**Point defects in crystals that contain silicon: density of states near the Fermi level and distance to the site's neighbours**

For 10 point defects in crystals that contain silicon we calculated the density of states near the Fermi level and distance to the site's neighbours with PBEsol in VASP, and the table collects those values.

```
crystal    crystal structure                      defect  DOS within 0.4 eV of the Fermi level (states/eV per atom)  mean distance to neighbours (Å)
EuAl2Si2               P-3m1                    16.7% Bi                                                        1.4                           2.8055
PdRuSi4                 R-3m                    3.57% As                                                        0.4                           2.7153
Si3GeSnC3               P3m1  Al-doped, cell of 32 atoms                                                        0.1                           2.3112
Si2GeC2                  R3m                    8.33% In                                                        0.1                           2.2015
NiPdSi                 P-62m  Zn-doped, cell of 27 atoms                                                        0.4                           2.4252
CoIrSi4                 R-3m  Au-doped, cell of 24 atoms                                                        0.3                           2.5328
SiGePbC                  R3m                       25% N                                                        0.2                           1.7783
Si3GeC2                I-4m2  Sb-doped, cell of 30 atoms                                                        0.2                           2.1880
CoNi3Si2              Pmc2_1  Sb-doped, cell of 24 atoms                                                        0.5                           2.5053
VSiC2                   P3m1                      25% Bi                                                        0.3                           2.4493
```

- For distance to the site's neighbours, the two ends are EuAl2Si2 with 16.7% Bi at 2.8055 Å and SiGePbC with 25% N at 1.7783 Å.
- There's a tendency here. Where the distance to the site's neighbours is larger, the density of states near the Fermi level is usually higher as well.
- Not every crystal fits, though. Al-doped Si3GeSnC3 has a distance to the site's neighbours of 2.3112 Å against 1.7783 Å for SiGePbC with 25% N, but its density of states near the Fermi level, at 0.1 states/eV per atom, is lower than the 0.2 states/eV per atom of SiGePbC with 25% N.
- The 4 crystals that contain germanium have a mean distance to the site's neighbours of 2.1197 Å, and the rest have one of 2.5722 Å.